Computed maximum shift of a host atom, outward shift of the neighbours and defect formation energy of tin vacancies in crystals that contain tin

The maximum shift of a host atom, outward shift of the neighbours and defect formation energy given here for 12 tin vacancies in crystals that contain tin came from MACE-MPA-0 calculations run in MACE 0.3.16.

```
crystal      crystal structure                                             defect  max. shift of a host atom (Å)  mean outward shift of neighbours (Å)  defect formation energy (eV)
Si9GeSn4                   R3m         Sn vacancy (site 1 of 4), cell of 41 atoms                            0.6                                 -0.47                          -0.4
LaSn3               Cu3Au type                       Sn vacancy, cell of 31 atoms                            0.1                                 -0.06                           0.0
Ge2Sn4Te5Se               P3m1         Sn vacancy (site 4 of 4), cell of 35 atoms                            0.2                                  0.02                           0.4
Ge2Sn3                     R3m         Sn vacancy (site 2 of 6), cell of 29 atoms                            0.6                                 -0.56                           0.6
Si2Ge3Sn                 I-4m2                       Sn vacancy, cell of 29 atoms                            0.6                                 -0.49                           0.9
Cu3Sn                 P6_3/mmc                       Sn vacancy, cell of 23 atoms                            0.1                                 -0.09                           1.4
Li5Sn2                    R-3m                       Sn vacancy, cell of 27 atoms                            0.3                                  0.03                           1.5
Ge5Sn                     P3m1                       Sn vacancy, cell of 23 atoms                            0.5                                 -0.44                           1.5
Sn3PbO4                      –  Sn vacancy (site 1 of 2), sheet, cell of 31 atoms                            0.4                                  0.36                           2.2
Sn4Se7S                      –  Sn vacancy (site 4 of 4), sheet, cell of 35 atoms                            1.3                                  0.17                           3.3
Zn2SnO4                 spinel                       Sn vacancy, cell of 27 atoms                            0.2                                  0.22                           8.3
SiSn3O8                   Immm         Sn vacancy (site 2 of 2), cell of 35 atoms                            0.2                                  0.05                           9.9
```

A larger outward shift of the neighbours tended to go with a higher defect formation energy in this table. Not every pair followed it. The Sn vacancy in LaSn3 had a larger outward shift of the neighbours than the Sn vacancy in Si2Ge3Sn (-0.06 Å against -0.49 Å), but a defect formation energy of 0.0 eV, which was lower than the 0.9 eV of the Sn vacancy in Si2Ge3Sn. The Sn vacancy in Ge2Sn4Te5Se compared with the Sn vacancy in Ge5Sn is an exception too. Although the outward shift of the neighbours of the Sn vacancy in Ge2Sn4Te5Se is larger (0.02 Å against -0.44 Å), its defect formation energy is lower: 0.4 eV against 1.5 eV. The defects were neutral, and their energies are for atoms exchanged with the pure elements.